### Results for crystals that contain magnesium: minimum direct gap and density

The following table holds results for 16 crystals that contain magnesium, namely their minimum direct gap and density. These were computed with SCAN in VASP. Unlike the other columns, the mean atomic mass needs no calculation, since it is fixed by the formula alone.

| crystal | mean atomic mass (u) | minimum direct gap (eV) | density (g/cm³) |
|---|---|---|---|
| CaMgC4 (Cmmm) | 19 | 3.0 | 2.1 |
| Mg3ZnO4 (Pm-3m) | 25 | 4.3 | 4.5 |
| Mg4SiSnO8 (F-43m) | 27 | 3.9 | 4.3 |
| MgGeO3 (Cmcm) | 29 | 3.5 | 5.3 |
| MgGeN2 (P3m1) | 31 | 0.5 | 4.4 |
| MgBe2As2 (P-3m1) | 38 | 2.8 | 4.0 |
| MgZnS2 (P-4m2) | 38 | 3.2 | 3.1 |
| MgIn2O4 (spinel) | 45 | 2.5 | 5.9 |
| Mg4Se3S (P-6m2) | 46 | 2.9 | 3.2 |
| MgHfZnSnO6 (R3) | 48 | 3.9 | 7.1 |
| MgSiAs2 (I-42d) | 51 | 1.5 | 3.6 |
| Mg2BeCd2HgS6 (Pm) | 56 | 2.0 | 4.2 |
| NaMgCuTe2 (P-4m2) | 73 | 1.4 | 4.4 |
| MgCdTeS (P3m1) | 74 | 1.1 | 4.3 |
| MgTe (zinc blende) | 76 | 3.0 | 3.8 |
| MgCd2Te3 (Imm2) | 105 | 1.6 | 5.1 |

For these crystals, the density does not follow the mean atomic mass in any clear way. Among the crystals, 5 contain oxygen. Their mean density is 5.4 g/cm³, compared with 3.8 g/cm³ for the remaining ones.